### Point defects in crystals that contain niobium: outward shift of the neighbours, density of states near the Fermi level and maximum shift of a host atom

The table below lists the outward shift of the neighbours, density of states near the Fermi level and maximum shift of a host atom of 11 point defects in crystals that contain niobium. All values were calculated with r2SCAN in VASP.

| crystal | crystal structure | defect | mean outward shift of neighbours (Å) | DOS within 0.4 eV of the Fermi level (states/eV per atom) | max. shift of a host atom (Å) |
|---|---|---|---|---|---|
| NbMoC2 | P-3m1 | Nb vacancy, cell of 35 atoms | 0.1 | 0.6 | 0.169 |
| Ta3Nb2CN4 | P3m1 | N vacancy (site 4 of 4), cell of 39 atoms | 0.0 | 0.3 | 0.025 |
| TaNbAl12Mo2 | Pmmm | Al-on-Mo antisite, cell of 32 atoms | 0.0 | 0.4 | 0.093 |
| Ta3NbC4 | I4/mmm | Nb vacancy, cell of 31 atoms | 0.0 | 0.3 | 0.091 |
| TiTaNb2N4 | P3m1 | Ta vacancy, cell of 31 atoms | 0.1 | 0.3 | 0.215 |
| ZrTiNbN3 | Imm2 | Nb vacancy, cell of 29 atoms | 0.1 | 0.3 | 0.159 |
| Nb2W3 | I4/mmm | W-on-Nb antisite, cell of 25 atoms | 0.0 | 0.5 | 0.019 |
| NbW3 | Cmmm | W-on-Nb antisite, cell of 36 atoms | 0.0 | 0.4 | 0.018 |
| TaNbC2 | P4/mmm | Nb vacancy, cell of 31 atoms | 0.0 | 0.3 | 0.072 |
| TiNbW2Si4 | Pmm2 | Ti-on-W antisite (next to 4 Nb, 6 Si and 2 W), cell of 32 atoms | 0.0 | 0.4 | 0.060 |
| NbAl6W | Cmmm | Al-on-Nb antisite, cell of 32 atoms | 0.0 | 0.3 | 0.061 |

Crystals with a larger maximum shift of a host atom tended to have a larger outward shift of the neighbours as well. The 4 crystals that contain tungsten had a mean maximum shift of a host atom of 0.040 Å, while the mean for the remaining crystals was 0.118 Å. At the top end, the maximum shift of a host atom of the Ta vacancy in TiTaNb2N4 was 0.215 Å. At the bottom end was the W-on-Nb antisite in NbW3, with a maximum shift of a host atom of 0.018 Å.